For 8 films with (001) faces, the mean nearest-neighbour distance and surface energy were calculated with PBEsol, using VASP, and are summarised in the table.

| crystal | crystal structure | film | mean nearest-neighbour distance (Å) | surface energy (J/m²) |
|---|---|---|---|---|
| Mg2ZnO3(001) | Immm | 9.0 Å | 2.035 | 2.2 |
| TiCu2(001) | Cmcm | 6.5 Å | 2.548 | 1.9 |
| VW2(001) | Fmmm | 19.5 Å | 2.601 | 3.3 |
| LuS(001) | rock salt | 21.2 Å | 2.612 | 0.7 |
| TiTe2(001) | Fd-3m | 10.8 Å | 2.679 | 0.4 |
| Nb5Te4(001) | I4/m | 7.3 Å | 2.752 | 1.2 |
| GaIn3Bi4(001) | I-42m | 4.9 Å | 2.976 | 0.3 |
| La(001) | fcc | 10.3 Å | 3.530 | 0.9 |

The surface energy is highest for VW2(001), with 3.3 J/m², and lowest for GaIn3Bi4(001), with 0.3 J/m². A higher surface energy mostly goes with a smaller mean nearest-neighbour distance. The tendency does not hold for Nb5Te4(001) compared with LuS(001). With surface energy values of 1.2 J/m² and 0.7 J/m², their mean nearest-neighbour distances are 2.752 Å and 2.612 Å, so the mean nearest-neighbour distance of Nb5Te4(001) is larger.